The following table reports calculated volume per atom, formation energy and maximum atomic spin moment for 6 crystals of space group R3m that contain aluminium. The calculations were made with PBE, and VASP was used throughout. It is common for PBE to overestimate volumes slightly, which leads to densities a little below the measured values.

```
crystal	volume per atom (Å³)	formation energy (eV/atom)	max. spin moment of an atom (μB)
Nb13Mn8Al9	15.4	-0.225	0.0
AlCoCu2	12.4	-0.020	1.2
Y16Mg3AlNi4	26.2	-0.245	0.0
Nb3Mn3Al2	14.8	-0.139	2.1
Hf3Mn8Al	13.6	-0.222	1.3
Nb3Cr8Al	13.7	-0.066	0.0
```

- Of the crystals in the table, AlCoCu2 has the highest formation energy, at -0.020 eV/atom, and Y16Mg3AlNi4 the lowest, at -0.245 eV/atom.
- Crystals with a higher formation energy tend, on the whole, to have a smaller volume per atom.
- The tendency does not hold for Nb3Mn3Al2 and Hf3Mn8Al. With a formation energy of -0.139 eV/atom, Nb3Mn3Al2 lies above Hf3Mn8Al at -0.222 eV/atom, yet the volume per atom of Nb3Mn3Al2 is larger, with 14.8 Å³ against 13.6 Å³.
- Of the crystals listed, 3 contain manganese. Their mean formation energy is -0.195 eV/atom, compared with -0.110 eV/atom for the others.